**Calculated values for crystals of two elements, elastic constant C12 and volume per atom**

The following table gives calculated elastic constant C12 and volume per atom for 12 crystals of two elements. The calculations used r2SCAN+D3(BJ) and were carried out in VASP 6.6.1.

| crystal | C12 (GPa) | volume per atom (Å³) |
|---|---|---|
| SnCl4 (P-43m) | 5 | 29.959 |
| Sr2Si (antifluorite) | 13 | 36.420 |
| AuCl (P4_2/ncm) | 22 | 24.448 |
| HgF (I4/mmm) | 36 | 18.031 |
| TaS2 (CdI2 type) | 39 | 19.324 |
| AlSb (zinc blende) | 43 | 29.135 |
| PdTe2 (CdI2 type) | 50 | 24.328 |
| GaAs (zinc blende) | 54 | 22.433 |
| BSb (zinc blende) | 60 | 17.922 |
| NiSe2 (P6_3mc) | 63 | 18.442 |
| NiO2 (P6_3mc) | 97 | 9.715 |
| SnC (zinc blende) | 104 | 16.034 |

Of the crystals listed, SnC has the highest elastic constant C12 (104 GPa) and SnCl4 has the lowest elastic constant C12 (5 GPa). In most rows, a larger volume per atom is paired with a lower elastic constant C12. Treat this as a tendency, not a rule. When PdTe2 and HgF are compared, the tendency is reversed: PdTe2 has the larger volume per atom, 24.328 Å³ against 18.031 Å³, yet its elastic constant C12 is higher, 50 GPa against 36 GPa.